## Computed mean nearest-neighbour distance, density and formation energy for a set of crystals of space group Amm2

For 14 crystals of space group Amm2, the mean nearest-neighbour distance, density and formation energy were calculated with PBEsol, using the unnamed code. The results are gathered in the table below. We should keep in mind that the mean atomic mass is taken from the formula. It is not a calculated result. Not every crystal in this list has necessarily been made, and calculations like these cannot show whether it can be. Some exist only on paper.

```json
[
  {"crystal": "Si5Pb3", "mean atomic mass (u)": 95.25, "mean nearest-neighbour distance (Å)": 2.4808, "density (g/cm³)": 5.979, "formation energy (eV/atom)": 0.363},
  {"crystal": "La2ZnSi", "mean atomic mass (u)": 92.82, "mean nearest-neighbour distance (Å)": 2.8233, "density (g/cm³)": 6.089, "formation energy (eV/atom)": -0.521},
  {"crystal": "Y3Mg3Ag2Hg", "mean atomic mass (u)": 84.00, "mean nearest-neighbour distance (Å)": 2.8891, "density (g/cm³)": 6.110, "formation energy (eV/atom)": -0.195},
  {"crystal": "Ta3Nb2N5", "mean atomic mass (u)": 79.87, "mean nearest-neighbour distance (Å)": 2.2083, "density (g/cm³)": 12.461, "formation energy (eV/atom)": -1.335},
  {"crystal": "Fe2SbAs", "mean atomic mass (u)": 77.09, "mean nearest-neighbour distance (Å)": 2.4170, "density (g/cm³)": 8.540, "formation energy (eV/atom)": -0.095},
  {"crystal": "ScNbPb2O6", "mean atomic mass (u)": 64.83, "mean nearest-neighbour distance (Å)": 2.0296, "density (g/cm³)": 7.854, "formation energy (eV/atom)": -2.350},
  {"crystal": "AlWSeS3", "mean atomic mass (u)": 64.33, "mean nearest-neighbour distance (Å)": 2.3412, "density (g/cm³)": 5.526, "formation energy (eV/atom)": -0.526},
  {"crystal": "Al2Ga2As3N", "mean atomic mass (u)": 54.02, "mean nearest-neighbour distance (Å)": 2.2137, "density (g/cm³)": 4.658, "formation energy (eV/atom)": -0.271},
  {"crystal": "TiAl6Ru3", "mean atomic mass (u)": 51.30, "mean nearest-neighbour distance (Å)": 2.5621, "density (g/cm³)": 6.083, "formation energy (eV/atom)": -0.533},
  {"crystal": "WGeO5", "mean atomic mass (u)": 48.07, "mean nearest-neighbour distance (Å)": 1.8573, "density (g/cm³)": 6.445, "formation energy (eV/atom)": -1.772},
  {"crystal": "Sr2VSbO6", "mean atomic mass (u)": 44.39, "mean nearest-neighbour distance (Å)": 1.9909, "density (g/cm³)": 4.811, "formation energy (eV/atom)": -2.331},
  {"crystal": "TiMoSi4", "mean atomic mass (u)": 42.69, "mean nearest-neighbour distance (Å)": 2.4889, "density (g/cm³)": 5.127, "formation energy (eV/atom)": -0.428},
  {"crystal": "K2TiWO6", "mean atomic mass (u)": 40.59, "mean nearest-neighbour distance (Å)": 1.9893, "density (g/cm³)": 5.478, "formation energy (eV/atom)": -2.443},
  {"crystal": "Ti5NbO10", "mean atomic mass (u)": 30.76, "mean nearest-neighbour distance (Å)": 1.9289, "density (g/cm³)": 4.432, "formation energy (eV/atom)": -2.903}
]
```

Of all the crystals listed, Y3Mg3Ag2Hg has the largest mean nearest-neighbour distance, at 2.8891 Å. The smallest mean nearest-neighbour distance belongs to WGeO5, at 1.8573 Å. There is a tendency in the table for the formation energy to be higher where the mean nearest-neighbour distance is larger. We should not read too much into this tendency. For La2ZnSi the mean nearest-neighbour distance is 2.8233 Å and for Fe2SbAs it is 2.4170 Å, so La2ZnSi has the larger mean nearest-neighbour distance. Its formation energy, however, is lower, at −0.521 eV/atom against −0.095 eV/atom. A further exception is TiAl6Ru3 compared with Al2Ga2As3N: its mean nearest-neighbour distance is larger (2.5621 Å against 2.2137 Å), yet its formation energy is lower (−0.533 eV/atom against −0.271 eV/atom).